This table gives calculated band gap and density for 10 crystals that contain sulfur. The calculations used r2SCAN and were run in VASP 6.6.1.

| crystal | structure | band gap (eV) | density (g/cm³) |
|---|---|---|---|
| NaCuH2S2 | Pccm | 2.1 | 2.59 |
| Zn3BeS4 | R3m | 3.2 | 3.78 |
| Ba2S3 | I4_1md | 1.9 | 4.15 |
| NaLuS2 | R-3m | 2.7 | 5.04 |
| PdS2 | Pa-3 | 0.0 | 5.45 |
| HfSnS4 | Pc | 0.7 | 5.64 |
| Sn4Te3S | Pm-3m | 0.0 | 6.05 |
| CdHgS2 | Pmn2_1 | 0.6 | 6.06 |
| SnPb2S3 | P2_1/m | 0.7 | 6.67 |
| Re3WTe4S4 | R3m | 0.0 | 8.74 |

Across the table, the band gap is usually smaller where the density is higher. Compared with PdS2, SnPb2S3 has a higher density (6.67 g/cm³ versus 5.45 g/cm³) but a larger band gap (0.7 eV versus 0.0 eV), contrary to the general pattern. At 8.74 g/cm³, Re3WTe4S4 has the highest density in the table, and NaCuH2S2, at 2.59 g/cm³, has the lowest.